For 11 crystals of space group P6_222, the volume per atom, formation energy and lattice parameter c were calculated with r2SCAN using GPAW 26.7.0, and the results are collected in the table below.

| crystal | volume per atom (Å³) | formation energy (eV/atom) | c (Å) |
|---|---|---|---|
| CrSi2 | 11.645 | -0.23 | 6.325 |
| BeF2 | 12.444 | -3.44 | 5.367 |
| WSi2 | 13.403 | -0.23 | 6.616 |
| SiO2 | 13.855 | -2.92 | 5.566 |
| TaSi2 | 14.481 | -0.45 | 6.563 |
| NbSi2 | 14.586 | -0.53 | 6.583 |
| TaGe2 | 16.035 | -0.21 | 6.744 |
| NbGe2 | 16.104 | -0.35 | 6.767 |
| GeO2 | 16.511 | -1.64 | 5.913 |
| TiO2 | 19.742 | -3.16 | 6.285 |
| SiSe2 | 31.752 | -0.23 | 7.327 |

Among these crystals, the formation energy is highest for TaGe2 (-0.21 eV/atom) and lowest for BeF2 (-3.44 eV/atom). A tendency can be observed for the lattice parameter c to be larger in crystals whose formation energy is higher, though not without exceptions. CrSi2 departs from this tendency: its formation energy is higher than that of NbSi2 (-0.23 eV/atom against -0.53 eV/atom), yet its lattice parameter c is smaller (6.325 Å against 6.583 Å). A further exception is found for WSi2 and NbGe2. Although WSi2 has the higher formation energy (-0.23 eV/atom against -0.35 eV/atom), its lattice parameter c of 6.616 Å is smaller than that of NbGe2, which is 6.767 Å. The mean formation energy is -2.57 eV/atom for the 3 crystals that contain oxygen and -0.71 eV/atom for those that do not.